**Data for crystals of four elements: band gap, density and mean nearest-neighbour distance**

The table lists the band gap, density and mean nearest-neighbour distance of 8 crystals of four elements, calculated with WC in SIESTA. The mean atomic mass is fixed by the formula and does not depend on the calculations.

| crystal | structure | band gap (eV) | density (g/cm³) | mean nearest-neighbour distance (Å) | mean atomic mass (u) |
|---|---|---|---|---|---|
| Cs4NiPdBi4 | C2/m | 0.0 | 6.7 | 3.0116 | 153.27 |
| LiAl3Ag2Te6 | P31m | 0.2 | 5.5 | 2.7622 | 89.10 |
| BaBiClO2 | Cmcm | 3.2 | 6.4 | 2.5225 | 82.75 |
| ZnAg2SnS4 | I-42m | 0.2 | 4.8 | 2.4088 | 66.01 |
| NiRuSiGe | P2_1 | 0.0 | 8.5 | 2.3886 | 65.12 |
| ZrHfPb2O6 | P4/mmm | 2.3 | 9.2 | 2.2344 | 78.01 |
| Sc3Zn2GaO8 | R-3m | 3.0 | 4.8 | 2.0236 | 33.10 |
| ScAlIn2O6 | C2/m | 1.5 | 5.9 | 1.9655 | 39.76 |

A higher mean atomic mass mostly goes with a larger mean nearest-neighbour distance in these crystals. An exception is ZrHfPb2O6: its mean atomic mass is higher than that of ZnAg2SnS4 (78.01 u against 66.01 u), yet its mean nearest-neighbour distance is smaller (2.2344 Å against 2.4088 Å). Extremes of mean nearest-neighbour distance: maximum 3.0116 Å (Cs4NiPdBi4), minimum 1.9655 Å (ScAlIn2O6).